## Crystals that contain nitrogen: electronic permittivity, birefringence and Poisson's ratio

This table gives calculated electronic permittivity, birefringence and Poisson's ratio of 9 crystals that contain nitrogen. The calculations were done with LDA in VASP.

```
crystal,electronic relative permittivity,"birefringence, extraordinary less ordinary index",Poisson's ratio
GaN (NiAs type),8.5,0.1212,0.38
AlN (wurtzite),4.5,0.0518,0.25
Al5GaN6 (P31m),4.6,0.0458,0.26
GaN (wurtzite),5.6,0.0378,0.27
BN (wurtzite),4.6,0.0373,0.12
GaAlN2 (P3m1),5.0,0.0357,0.26
GaN (zinc blende),5.7,0.0000,0.27
AlN (zinc blende),4.5,0.0000,0.26
AgPN2 (I-42d),6.1,-0.0683,0.32
```

The highest Poisson's ratio belongs to GaN (NiAs type) with 0.38, the lowest Poisson's ratio to BN with 0.12. A higher Poisson's ratio tends to come with a higher electronic permittivity. The trend does not always hold. AlN (zinc blende) has a higher Poisson's ratio than BN (0.26 against 0.12), yet its electronic permittivity is lower: 4.5 compared with 4.6.